Computed density, mean nearest-neighbour distance and lattice parameter c of crystals of space group P6_322 that contain nitrogen

We calculated density, mean nearest-neighbour distance and lattice parameter c for 7 crystals of space group P6_322 that contain nitrogen. The runs used MACE-MPA-0 in MACE 0.3.16. Results are in the table.

```
crystal  density (g/cm³)  mean nearest-neighbour distance (Å)  c (Å)
Zr3CN2               6.9                                2.322   5.55
Zr3C2N               6.8                                2.334   5.55
Co3N                 8.4                                1.864   4.22
Fe3N                 7.4                                1.909   4.32
Ni3N                 8.2                                1.875   4.30
V3N                  5.9                                1.989   4.56
Mg3N                 2.3                                2.175   5.04
```

The trend is positive. Crystals whose lattice parameter c is larger usually show a larger mean nearest-neighbour distance. The mean nearest-neighbour distance of Zr3C2N is the largest in the set (2.334 Å). The mean nearest-neighbour distance of Co3N is the smallest (1.864 Å).